# Calculated volume per atom and density of crystals of space group I-42m

The volume per atom and density listed here for 8 crystals of space group I-42m are calculated values. We obtained them with PBE in VASP. The mean atomic mass in the table is not a result of the calculations. It follows directly from the formula. Not every crystal here is known to be makeable. These calculations cannot show that, and some of the entries exist only on paper.

| crystal | mean atomic mass (u) | volume per atom (Å³) | density (g/cm³) |
|---|---|---|---|
| ScAl3As4 | 53.2 | 24.7 | 3.57 |
| Ga4P3N | 48.2 | 18.2 | 4.41 |
| Cu3SbS4 | 55.1 | 20.0 | 4.57 |
| AlGa3Sb4 | 90.4 | 30.0 | 5.00 |
| FeRu2SnS4 | 63.1 | 19.2 | 5.47 |
| CdGeTe4Br2 | 106.9 | 31.3 | 5.67 |
| V3S | 46.2 | 12.7 | 6.05 |
| Zr2CdSnTe4 | 115.5 | 29.9 | 6.42 |

As a rule, the mean atomic mass is higher where the volume per atom is larger. This is a tendency, not a strict law. ScAl3As4 and FeRu2SnS4 are an example where the tendency fails: the volume per atom of ScAl3As4 is larger (24.7 Å³ against 19.2 Å³), and still its mean atomic mass, 53.2 u, is lower than the 63.1 u found for FeRu2SnS4. The volume per atom ranges from 12.7 Å³ for V3S to 31.3 Å³ for CdGeTe4Br2.